**Calculated band gap and surface energy of films that contain lead**

This page collects calculated band gap and surface energy for 9 films that contain lead. The calculations used r2SCAN as implemented in GPAW.

```
crystal,crystal structure,film,band gap (eV),surface energy (J/m²)
SnPbTe2(110),P4/mmm,6.4 Å,0.996,0.142
CdPbSe2(10-10),P6_3mc,11.0 Å,1.677,0.196
MgPb2Te2Se(110),I4mm,9.4 Å,1.075,0.243
SnPbTeSe(11-20),R3m,6.6 Å,0.644,0.372
Pb5SeS4(100),C2/m,12.3 Å,1.232,0.398
Mg2Pb(10-10),CdI2 type,14.7 Å,0.000,0.542
Pb3Se2S(001),Immm,6.4 Å,0.000,0.576
Pb4Te3S(100),C2/m,7.3 Å,0.338,0.586
GePbC(11-20),P-3m1,5.8 Å,0.000,0.853
```

Sorting by surface energy roughly reverses the order by band gap: a higher surface energy mostly goes with a smaller band gap. An exception appears with Pb5SeS4(100), whose surface energy of 0.398 J/m² exceeds that of SnPbTe2(110) (0.142 J/m²). Its band gap, 1.232 eV, is nevertheless larger than that of SnPbTe2(110), 0.996 eV. Pb4Te3S(100) and Mg2Pb(10-10) also go against the trend: Pb4Te3S(100) has the higher surface energy (0.586 J/m² against 0.542 J/m²), yet its band gap is larger than that of Mg2Pb(10-10) (0.338 eV against 0.000 eV).